Listed below are Poisson's ratio, shear modulus and density of 17 crystals that contain aluminium. Every value was calculated with MACE-MPA-0 using MACE.

```
crystal,structure,Poisson's ratio,shear modulus (GPa),density (g/cm³)
AlIn2P3,P3m1,0.3124,33.23,3.9
Mg2Al3GaO8,C2/m,0.2600,108.44,4.0
NbAl5C6,C2/m,0.3405,61.65,4.0
Al3In2As3P2,Imm2,0.3098,32.74,4.1
BaAl2,cubic Laves,0.1524,30.48,4.1
Al3In2As5,Imm2,0.3167,27.58,4.4
Al2GaIn3As4P2,C2,0.3123,28.32,4.5
Ti3AlN4,R-3m,0.2416,147.95,5.0
Zr5Al2C3,R-3m,0.2362,98.99,5.5
LaScAlGaO6,R3,0.2861,84.64,5.6
AlRuO3,cubic perovskite,0.3052,82.67,6.0
ZrAlNi2,P6_3/mmc,0.2982,70.18,6.7
TiAlNi4,F-43m,0.3143,69.07,7.0
AlCo2Ni,P-6m2,0.3016,79.82,7.3
AlIn4N5,R-3m,0.2779,97.66,7.7
NbAlNiRu,P4mm,0.3620,58.76,8.1
Zr2TaAlW4,P4/mmm,0.3950,41.69,13.3
```

Across the table, the shear modulus and the density vary without a clear connection. A mean density of 8.5 g/cm³ belongs to the 3 crystals that contain zirconium. For the remaining crystals it is 5.4 g/cm³. With 13.3 g/cm³, Zr2TaAlW4 has the highest density in the table, while AlIn2P3 has the lowest, 3.9 g/cm³.